The table lists the formation energy, density and mean nearest-neighbour distance of 10 crystals that contain tin, calculated with PBE in CP2K 2026.2.

| crystal | structure | formation energy (eV/atom) | density (g/cm³) | mean nearest-neighbour distance (Å) |
|---|---|---|---|---|
| TiSi2SnO8 | Pm | -2.2803 | 4.925 | 1.858 |
| Si7GeSnC7 | P3m1 | 0.1736 | 4.014 | 1.938 |
| Si4GeSnC4 | Imm2 | 0.1408 | 4.439 | 1.993 |
| Si6GeSn2PbC6 | Pm | 0.3167 | 4.871 | 2.021 |
| LaTiAlSnO6 | F-43m | -2.6871 | 6.076 | 2.088 |
| Ba2VSnO6 | P4/mmm | -2.3126 | 6.466 | 2.186 |
| Ba2SnPbO6 | Fm-3m | -1.8443 | 7.239 | 2.301 |
| Ge7Sn | P-43m | 0.0339 | 5.086 | 2.539 |
| Si3Sn5 | P-43m | 0.1644 | 4.650 | 2.683 |
| HfSnSe4 | I4_1/a | -0.6619 | 6.710 | 2.691 |

In this set, the formation energy is highest for Si6GeSn2PbC6 (0.3167 eV/atom) and lowest for LaTiAlSnO6 (-2.6871 eV/atom). Crystals with a higher density tend to have a lower formation energy.

Compare Ba2SnPbO6 and LaTiAlSnO6: Ba2SnPbO6 has the higher density, 7.239 g/cm³ against 6.076 g/cm³, yet its formation energy of -1.8443 eV/atom is higher than the -2.6871 eV/atom found for LaTiAlSnO6. For TiSi2SnO8 and Si6GeSn2PbC6, the density barely differs (4.925 g/cm³, 4.871 g/cm³), while the formation energy does (-2.2803 eV/atom, 0.3167 eV/atom). For the 4 crystals that contain oxygen, the mean formation energy is -2.2811 eV/atom, compared with 0.0279 eV/atom for all other entries.